Runs in VASP 6.6.1 with r2SCAN+D3(BJ) gave the volume per atom and density of the 7 crystals that contain sulfur listed in the table.

```
crystal      structure  volume per atom (Å³)  density (g/cm³)
Zr4Se5S3            Cm                24.412            4.852
ZrHfS4             P-1                22.435            4.909
P2Te2S            R-3m                23.070            5.027
Bi2S3             Pnnm                25.415            6.719
Bi2S3             Pnma                25.023            6.824
In2Bi2Te5S          Pm                31.524            6.941
Hf2Mo2Te5S3         Pm                25.145            7.061
```

Of the crystals in the table, Hf2Mo2Te5S3 had the highest density (7.061 g/cm³) and Zr4Se5S3 the lowest density (4.852 g/cm³). Crystals with a larger volume per atom mostly had a higher density as well.

One case ran the other way: Zr4Se5S3, with the larger volume per atom (24.412 Å³ against 22.435 Å³ for ZrHfS4), had a density of 4.852 g/cm³, lower than the 4.909 g/cm³ of ZrHfS4. Density is mean atomic mass over volume per atom. In units of u and Å³ this ratio, multiplied by 1.6605, gives the density in g/cm³.